### Calculated mean nearest-neighbour distance and formation energy for crystals that contain niobium

Here we compare mean nearest-neighbour distance and formation energy for 15 crystals that contain niobium. The values come from calculations with LDA, run in Quantum ESPRESSO 7.5. Mean atomic mass needs no calculation. The formula alone gives it.

| crystal | structure | mean nearest-neighbour distance (Å) | mean atomic mass (u) | formation energy (eV/atom) |
|---|---|---|---|---|
| NbV | CsCl type | 2.683 | 71.92 | 0.06 |
| Ti3NbSi8 | Amm2 | 2.468 | 38.43 | -0.64 |
| NbMo5 | Cmmm | 2.690 | 95.44 | -0.07 |
| Nb3Si | Pm-3n | 2.588 | 76.70 | -0.41 |
| CsNbO3 | cubic perovskite | 2.201 | 54.76 | -2.70 |
| NbSi | Cmcm | 2.480 | 60.50 | -0.63 |
| NbN | WC type | 2.204 | 53.46 | -1.58 |
| TiNb2WC4 | P3m1 | 2.067 | 58.20 | -0.04 |
| LaNbO4 | C2/c | 1.969 | 49.30 | -3.51 |
| NbMo | I4_1/amd | 2.747 | 94.43 | -0.09 |
| TiNbCo4 | F-43m | 2.434 | 62.75 | -0.30 |
| Hf4Nb3 | Imm2 | 2.763 | 141.81 | 0.17 |
| Nb2S5 | I4/mmm | 2.300 | 49.44 | -0.56 |
| Ta2NbP3 | Ima2 | 2.403 | 91.29 | -0.43 |
| TaNbVN3 | P-6m2 | 2.134 | 61.14 | -1.54 |

In most cases, the mean nearest-neighbour distance is larger when the mean atomic mass is higher. This is a tendency, not a law. One exception is TaNbVN3 compared with Ti3NbSi8. The mean atomic mass of TaNbVN3 is higher (61.14 u against 38.43 u). Its mean nearest-neighbour distance, 2.134 Å, is still smaller than the 2.468 Å of Ti3NbSi8. The largest mean nearest-neighbour distance belongs to Hf4Nb3 (2.763 Å). The smallest mean nearest-neighbour distance belongs to LaNbO4 (1.969 Å).